What we had here were 13 films with (001) faces, and for each of them we calculated the work function and density of states near the Fermi level with LDA, using PySCF. We did not relax the structures in these runs. That had been done beforehand with PBEsol.

```json
[
  {"crystal": "In(001)", "crystal structure": "I4/mmm", "film": "13.6 Å", "work function (eV)": 4.248, "DOS within 0.2 eV of the Fermi level (states/eV per atom)": 0.430},
  {"crystal": "NbC(001)", "crystal structure": "rock salt", "film": "8.9 Å", "work function (eV)": 4.048, "DOS within 0.2 eV of the Fermi level (states/eV per atom)": 0.399},
  {"crystal": "GaSn2Bi3(001)", "crystal structure": "–", "film": "10 Å, Ga at the surface", "work function (eV)": 4.515, "DOS within 0.2 eV of the Fermi level (states/eV per atom)": 0.475},
  {"crystal": "RuWMo(001)", "crystal structure": "–", "film": "13 Å, Ru at the surface", "work function (eV)": 5.033, "DOS within 0.2 eV of the Fermi level (states/eV per atom)": 1.141},
  {"crystal": "W2MoSi6(001)", "crystal structure": "Fmmm", "film": "6.8 Å", "work function (eV)": 4.746, "DOS within 0.2 eV of the Fermi level (states/eV per atom)": 0.699},
  {"crystal": "WSi2(001)", "crystal structure": "I4/mmm", "film": "7.8 Å", "work function (eV)": 4.718, "DOS within 0.2 eV of the Fermi level (states/eV per atom)": 0.618},
  {"crystal": "Rh(001)", "crystal structure": "–", "film": "9 Å, Rh at the surface", "work function (eV)": 5.524, "DOS within 0.2 eV of the Fermi level (states/eV per atom)": 1.475},
  {"crystal": "HfN(001)", "crystal structure": "rock salt", "film": "13.5 Å", "work function (eV)": 2.944, "DOS within 0.2 eV of the Fermi level (states/eV per atom)": 0.267},
  {"crystal": "Pt2Rh3(001)", "crystal structure": "–", "film": "9 Å, Pt at the surface", "work function (eV)": 5.913, "DOS within 0.2 eV of the Fermi level (states/eV per atom)": 1.482},
  {"crystal": "HfC(001)", "crystal structure": "rock salt", "film": "13.8 Å", "work function (eV)": 4.934, "DOS within 0.2 eV of the Fermi level (states/eV per atom)": 0.119},
  {"crystal": "Au5Pd3Pt2(001)", "crystal structure": "–", "film": "12 Å, Pt at the surface", "work function (eV)": 6.042, "DOS within 0.2 eV of the Fermi level (states/eV per atom)": 0.885},
  {"crystal": "LaC2(001)", "crystal structure": "I4/mmm", "film": "13.1 Å", "work function (eV)": 4.377, "DOS within 0.2 eV of the Fermi level (states/eV per atom)": 0.312},
  {"crystal": "Ta(001)", "crystal structure": "bcc", "film": "4.9 Å", "work function (eV)": 4.202, "DOS within 0.2 eV of the Fermi level (states/eV per atom)": 0.761}
]
```

Pt2Rh3(001) stood out with the highest density of states near the Fermi level of the set, 1.482 states/eV per atom, and HfC(001) with the lowest density of states near the Fermi level, 0.119 states/eV per atom. Crystals whose work function was larger usually had a density of states near the Fermi level that was higher as well, with some exceptions. Take HfC(001) and Ta(001). HfC(001) had a larger work function (4.934 eV vs. 4.202 eV) but a lower density of states near the Fermi level (0.119 states/eV per atom vs. 0.761 states/eV per atom), which went against the trend.